### Crystals of space group P2_1/m and their band gap and Young's modulus

rVV10 calculations performed in the unnamed plane-wave code provide the band gap and Young's modulus of the 9 crystals of space group P2_1/m collected here.

```
crystal	band gap (eV)	Young's modulus (GPa)
PbH9C3I	2.759	12.14
MoO3	1.869	103.27
ThS3	1.768	45.30
WMoO6	1.354	116.18
ThSe3	0.970	39.96
Sn2Te	0.000	34.11
Ge2Te	0.000	47.18
ReWTeS3	0.000	67.51
Sn3Se3S	0.000	37.54
```

A comparison of the band gap and Young's modulus columns reveals no consistent trend. No crystal in the table exceeds the Young's modulus of WMoO6 (116.18 GPa), and none falls below that of PbH9C3I (12.14 GPa).